I have now computed band gaps for 7 crystals of space group I-42m with HSEsol, running VASP, and the results are collected in the following table. For the structures I used geometries previously relaxed with PBEsol. The mean atomic mass in the table is not a calculated result. It follows directly from the formula of each crystal.

```
crystal	band gap (eV)	mean atomic mass (u)
Cu2HgSiTe4	0.766	108
ZnCu2GeS4	1.577	49
Cu2ZnSnS4	1.087	55
CdCu2SnTe4	0.591	109
Au2HgSiTe4	0.000	142
HfSn3O8	3.245	55
TiZnCu2S4	1.681	46
```

As far as I can see, the mean atomic mass tends to run against the band gap: where the band gap is larger, the mean atomic mass is usually lower. I note an exception in HfSn3O8 compared with ZnCu2GeS4: its band gap is larger (3.245 eV versus 1.577 eV), while its mean atomic mass is higher (55 u versus 49 u). Of the crystals in the table, HfSn3O8 has the largest band gap (3.245 eV) and Au2HgSiTe4 the smallest band gap (0.000 eV).